Calculated lattice parameter c, density and volume per atom for crystals of space group I-42m that contain tellurium

This section looks at 12 crystals of space group I-42m that contain tellurium. For each of them, the lattice parameter c, density and volume per atom were calculated with PBE, using CP2K.

| crystal | c (Å) | density (g/cm³) | volume per atom (Å³) |
|---|---|---|---|
| Mg4TeSe2S | 12.10 | 3.1 | 28.2 |
| Li3PTe4 | 11.48 | 3.9 | 29.6 |
| Li3AsTe4 | 11.76 | 4.1 | 30.6 |
| Li3SbTe4 | 12.35 | 4.2 | 32.3 |
| Li3BiTe4 | 12.49 | 4.6 | 33.0 |
| Zn4TeSeS2 | 11.41 | 4.7 | 23.4 |
| ZnCu2SiTe4 | 12.10 | 5.4 | 27.9 |
| CdCu2SiTe4 | 12.06 | 5.5 | 29.4 |
| TiCdCu2Te4 | 12.34 | 5.5 | 30.0 |
| CdCu2SnTe4 | 12.59 | 5.7 | 31.7 |
| CdCu2PbTe4 | 12.76 | 6.1 | 32.6 |
| Cu2HgSiTe4 | 12.03 | 6.1 | 29.5 |

Li3BiTe4 has the largest volume per atom in the table (33.0 Å³), while the smallest volume per atom belongs to Zn4TeSeS2 (23.4 Å³). Crystals with a larger lattice parameter c mostly have a larger volume per atom as well, although this is a tendency and not a strict rule. ZnCu2SiTe4 and Li3PTe4 go against this tendency. ZnCu2SiTe4 has the larger lattice parameter c of the two (12.10 Å against 11.48 Å), but its volume per atom (27.9 Å³) is smaller than that of Li3PTe4 (29.6 Å³). For Li3PTe4 29.6 Å³, Li3AsTe4 30.6 Å³, Li3SbTe4 32.3 Å³, Li3BiTe4 33.0 Å³, where only one element is replaced by the next one down its group, the volume per atom goes up with each step. If the table is split, the 4 crystals that contain lithium give a mean volume per atom of 31.4 Å³, and the remaining crystals give 29.1 Å³.